## Crystals that contain aluminium: refractive index, longitudinal speed of sound and mean nearest-neighbour distance

Below are 9 crystals that contain aluminium. For each, refractive index, longitudinal speed of sound and mean nearest-neighbour distance were computed with PBE in VASP 6.6.1.

```
crystal    structure  long-wavelength refractive index  longitudinal speed of sound (km/s)  mean nearest-neighbour distance (Å)
Al5GaAs5P       Pmm2                               3.2                                5.82                                 2.45
AlGaInP3          Cm                               3.1                                5.86                                 2.41
Al2InP3         P3m1                               3.0                                6.32                                 2.41
LiAl5S8        F-43m                               2.4                                6.97                                 2.33
ScAl2GaN4       P3m1                               2.4                                8.40                                 1.94
ScAl5N6         P31m                               2.2                                9.81                                 1.91
Al3BN4         P-43m                               2.2                               11.29                                 1.75
ScAlO3           R3c                               2.1                                8.82                                 1.93
RbAlGeO4        P6_3                               1.6                                5.26                                 1.95
```

No crystal in the table exceeds Al3BN4 in longitudinal speed of sound, at 11.29 km/s. None falls below RbAlGeO4, at 5.26 km/s. Longitudinal speed of sound and mean nearest-neighbour distance run in opposite directions, as a rule. A higher longitudinal speed of sound mostly comes with a smaller mean nearest-neighbour distance.

One exception is Al2InP3. Its longitudinal speed of sound is higher than that of RbAlGeO4, 6.32 km/s against 5.26 km/s. Yet its mean nearest-neighbour distance is larger, 2.41 Å against 1.95 Å. Of the crystals, 3 contain nitrogen. Their mean longitudinal speed of sound is 9.83 km/s, against 6.51 km/s for the others.